### Exercise: comparing static permittivity and heat capacity at 300 K across crystals of three elements

The table below lists the static permittivity and heat capacity at 300 K of 12 crystals of three elements, all calculated with PBEsol in Quantum ESPRESSO.

| crystal | static relative permittivity | isobaric heat capacity at 300 K (J/(K·mol of atoms)) |
|---|---|---|
| Rb4IBr3 (Pm-3m) | 5.82 | 26.3 |
| CsLiSe (P4/nmm) | 9.20 | 24.3 |
| MgZnTe2 (P-4m2) | 9.64 | 23.8 |
| MgZn2Se3 (P3m1) | 9.29 | 23.5 |
| RbMgF3 (cubic perovskite) | 6.35 | 22.5 |
| Li8TeS3 (Pm-3m) | 8.19 | 22.0 |
| GaAlP2 (P-4m2) | 11.61 | 21.2 |
| CuScO2 (P6_3/mmc) | 13.49 | 19.6 |
| ScAlN2 (R-3m) | 31.39 | 18.0 |
| GaAlN2 (P-4m2) | 9.34 | 16.5 |
| InHO2 (Pmn2_1) | 13.48 | 15.5 |
| Si3GeO8 (Immm) | 12.00 | 15.1 |

In most rows, the heat capacity at 300 K is lower when the static permittivity is higher. This is a tendency rather than a strict rule. Compare MgZnTe2 and Li8TeS3. MgZnTe2 has the higher static permittivity, 9.64 against 8.19. But its heat capacity at 300 K, 23.8 J/(K·mol of atoms), is higher than the 22.0 J/(K·mol of atoms) of Li8TeS3. The static permittivity alone does not settle the heat capacity at 300 K. For MgZn2Se3 and GaAlN2, the static permittivity is 9.29 and 9.34, nearly equal, but the heat capacity at 300 K is 23.5 J/(K·mol of atoms) and 16.5 J/(K·mol of atoms). The static permittivity ranges from 5.82 for Rb4IBr3 up to 31.39 for ScAlN2.